**Calculated mean nearest-neighbour distance and formation energy of crystals that contain nickel**

I've put the mean nearest-neighbour distance and formation energy of 10 crystals that contain nickel into the table below. The figures come from PBEsol calculations run in GPAW 26.7.0. The mean atomic masses come straight from the chemical formulae rather than from the calculations.

| crystal | mean atomic mass (u) | mean nearest-neighbour distance (Å) | formation energy (eV/atom) |
|---|---|---|---|
| NbGa2Ni9 (P4/mmm) | 63 | 2.500 | -0.36 |
| Ga4NiCu4Pd (P4mm) | 70 | 2.551 | -0.17 |
| HfNi6Si3Ge3 (P-6m2) | 64 | 2.402 | -0.50 |
| NiBiO3 (R3c) | 63 | 2.020 | -1.02 |
| NiIrSi (half-Heusler) | 93 | 2.380 | 0.00 |
| K2NiF4 (I4/mmm) | 30 | 2.172 | -2.31 |
| NiTe (NiAs type) | 93 | 2.606 | -0.24 |
| NiCuAuSn (Pmm2) | 109 | 2.636 | -0.06 |
| Ni8SiGe3 (P-6m2) | 60 | 2.346 | -0.39 |
| YHfNi4 (F-43m) | 84 | 2.593 | -0.43 |

In most cases a higher mean atomic mass goes with a larger mean nearest-neighbour distance, although there are exceptions. NiIrSi goes against this: its mean atomic mass is higher than that of Ga4NiCu4Pd (93 u against 70 u), yet its mean nearest-neighbour distance is smaller (2.380 Å against 2.551 Å). Of all the crystals here, NiCuAuSn has the largest mean nearest-neighbour distance (2.636 Å) and NiBiO3 the smallest (2.020 Å).